The table lists the electron affinity, minimum direct gap, ionisation energy and mean nearest-neighbour distance of 15 films with (010) faces. All values were calculated with PBEsol in GPAW.

```
crystal,crystal structure,film,electron affinity (eV),minimum direct gap (eV),ionisation energy (eV),mean nearest-neighbour distance (Å)
GaInAs2(010),Cm,8.3 Å,4.0,1.021,4.96,2.4977
CsI3(010),Pnma,6.8 Å,3.8,1.975,5.75,3.1409
Zn5HgTe6(010),Cm,6.5 Å,3.7,1.646,5.15,2.6038
AlIn2Sb2P(010),Imm2,8.8 Å,4.2,0.381,4.56,2.6118
Ge2TeS(010),Cm,9.9 Å,4.2,0.658,4.71,2.5091
In6AsP5(010),Cm,12.5 Å,4.2,0.947,5.12,2.5320
RbK5Cl6(010),C2/m,6.7 Å,1.5,4.136,5.68,3.0882
PdS2(010),Pbca,5.6 Å,4.9,0.787,5.55,2.1574
SnPb2TeSe2(010),Imm2,6.2 Å,3.4,0.848,4.20,2.8269
NaLiY2Se4(010),C2/m,4.1 Å,2.8,2.754,5.54,2.6391
Si2Ge2Cl(010),–,"13 Å, H-capped, Cl at the surface",5.3,0.454,5.58,2.2688
CaCl2(010),Pnnm,16.0 Å,2.6,5.280,7.82,2.6890
BaSnS2(010),P2_1/c,6.0 Å,2.0,1.967,3.95,2.6700
Sc2GeTe2Se2(010),Imm2,8.6 Å,4.2,0.694,4.78,2.6580
Ge2SeS(010),Cm,7.7 Å,4.1,0.890,4.90,2.4830
```

- The electron affinity and the mean nearest-neighbour distance tend to move in opposite directions. A larger electron affinity mostly goes with a smaller mean nearest-neighbour distance.
- The tendency does not hold for CsI3(010) and BaSnS2(010). The electron affinity of CsI3(010) is larger (3.8 eV, against 2.0 eV for BaSnS2(010)). Its mean nearest-neighbour distance is larger (3.1409 Å, against 2.6700 Å).
- Compare also AlIn2Sb2P(010) with GaInAs2(010). AlIn2Sb2P(010) has the larger electron affinity of the two (4.2 eV and 4.0 eV). Even so, the mean nearest-neighbour distance of AlIn2Sb2P(010) is larger: 2.6118 Å, against 2.4977 Å for GaInAs2(010).
- The largest value of the mean nearest-neighbour distance is 3.1409 Å, for CsI3(010). The smallest is 2.1574 Å, for PdS2(010).